**Table of volume per atom and density: crystals of two elements**

The table gives volume per atom and density for 11 crystals of two elements, calculated with PBEsol in VASP. The mean atomic mass comes from the formula, not from the calculations.

```
crystal	structure	volume per atom (Å³)	density (g/cm³)	mean atomic mass (u)
LiH	P6_3mc	8.77	0.75	3.97
Al2O3	Pnnm	13.62	2.49	20.39
CaS	rock salt	22.43	2.67	36.07
SrSi	Cmcm	26.81	3.58	57.85
SiGe	P6_3/mmc	20.64	4.05	50.36
SrO	P2_1/m	19.98	4.31	51.81
SrO	Cmcm	19.94	4.32	51.81
SmS	zinc blende	32.00	4.73	91.21
MnGa4	Im-3m	16.75	6.62	66.77
TaS2	CdI2 type	18.89	7.18	81.69
MoN2	P4/mbm	8.36	8.21	41.32
```

The tendency is for the density to be higher in crystals whose mean atomic mass is higher. Not every pair follows the tendency. SrSi has a higher mean atomic mass than MoN2 (57.85 u and 41.32 u), but its density is lower (3.58 g/cm³ and 8.21 g/cm³).

Volume per atom explains it. For SrSi it is 26.81 Å³, for MoN2 only 8.36 Å³. Since density is mean atomic mass divided by this volume, SrSi ends up less dense even with its heavier atoms. Of the crystals listed, MoN2 has the highest density (8.21 g/cm³). The lowest belongs to LiH (0.75 g/cm³).